Listed here are 9 crystals of space group I4mm with their longitudinal speed of sound and elastic constant C13, all calculated with MACE-MPA-0 using MACE.

```
crystal    longitudinal speed of sound (km/s)  C13 (GPa)
ScGaInSb3                               3.521       20.4
BaNi2AsP                                4.282       56.8
ZrHfN2O                                 5.370      101.2
TiAlCu                                  6.373      102.8
Zr2VCN2                                 7.954      125.4
CoCuRu                                  5.439      146.6
NiCuRu                                  5.477      158.9
HfTiNbN3                                6.726      162.1
Co3IrRu                                 5.706      197.3
```

The longitudinal speed of sound ranges from 3.521 km/s for ScGaInSb3 to 7.954 km/s for Zr2VCN2. Where the longitudinal speed of sound is higher, the elastic constant C13 is generally higher too. Compare Zr2VCN2 with Co3IrRu: the longitudinal speed of sound is 7.954 km/s for Zr2VCN2 and 5.706 km/s for Co3IrRu, so higher for Zr2VCN2, whereas the elastic constant C13 of Zr2VCN2, 125.4 GPa, is lower than that of Co3IrRu, 197.3 GPa. Of the crystals listed, 3 contain nitrogen. Their mean longitudinal speed of sound is 6.683 km/s, compared with 5.133 km/s for the others. These results say nothing about whether each crystal can be synthesised, and some of the structures exist only in theory.